This table lists the densities of states near the Fermi level of 7 crystals that contain silicon. The values were calculated with PBEsol+SOC in VASP 6.6.1. The crystal structures had been relaxed with r2SCAN before these calculations. The mean atomic mass column was not calculated. It comes from the formula of each crystal.

| crystal | structure | mean atomic mass (u) | DOS within 0.2 eV of the Fermi level (states/eV per atom) |
|---|---|---|---|
| TiCrSiC3 | P3m1 | 27 | 0.40 |
| TiMoSiC3 | P3m1 | 35 | 0.45 |
| TiWSiC3 | P3m1 | 49 | 0.39 |
| Si5GeSn2 | P3m1 | 56 | 0.08 |
| TaSi2 | P6_422 | 79 | 0.36 |
| HfTiSiGe | P2_1/m | 82 | 0.38 |
| Ni2Pt2SiGe | P4mm | 101 | 0.14 |

The density of states near the Fermi level and the mean atomic mass seem to move in opposite directions. There may be exceptions to this. Comparing HfTiSiGe and Si5GeSn2 shows an exception. The density of states near the Fermi level is higher for HfTiSiGe (0.38 states/eV per atom) than for Si5GeSn2 (0.08 states/eV per atom). The mean atomic mass, however, is higher for HfTiSiGe (82 u) than for Si5GeSn2 (56 u). In the series TiCrSiC3 0.40 states/eV per atom, TiMoSiC3 0.45 states/eV per atom, TiWSiC3 0.39 states/eV per atom, one element is replaced by the next one down its group. The density of states near the Fermi level rises at some steps and falls at others.